Let's look at 9 sheets that contain platinum. We use VASP 6.6.1 with PBE+D3(BJ) to calculate their energy above the bulk, mean nearest-neighbour distance, layer spacing and minimum direct gap, and the table sums them up.

| crystal | form | energy above the bulk (J/m²) | mean nearest-neighbour distance (Å) | layer spacing (Å) | minimum direct gap (eV) |
|---|---|---|---|---|---|
| PtPBr | 2 layers | 0.401 | 2.4792 | 6.0363 | 1.7 |
| HfPtSe4 | 2 layers | 0.432 | 2.5732 | 5.9624 | 0.6 |
| HfPtSe2S2 | 2 layers | 0.508 | 2.4760 | 5.8466 | 0.6 |
| Pt2SnSe3S3 | 2 layers | 0.490 | 2.4504 | 5.3843 | 1.1 |
| HfPt3Se5S3 | 2 layers | 0.509 | 2.4663 | 5.3734 | 0.7 |
| Pt4SnSe10 | 2 layers | 0.585 | 2.5306 | 5.1948 | 0.5 |
| Pt5Se8S2 | 2 layers | 0.665 | 2.4743 | 4.9789 | 0.4 |
| Pt3Se5S | 2 layers | 0.673 | 2.4778 | 4.9715 | 0.4 |
| PtS2 | 4 layers | 0.613 | 2.3900 | 4.7221 | 1.0 |

- The table shows a clear tendency. Crystals whose energy above the bulk is higher mostly have a layer spacing that is smaller.
- Compare HfPtSe2S2 with Pt2SnSe3S3. With 0.508 J/m² against 0.490 J/m², HfPtSe2S2 has the higher energy above the bulk, yet its layer spacing of 5.8466 Å comes out larger than the 5.3843 Å we find for Pt2SnSe3S3.
- If we scan the energy above the bulk column, Pt3Se5S comes out on top and PtPBr ends up at the bottom.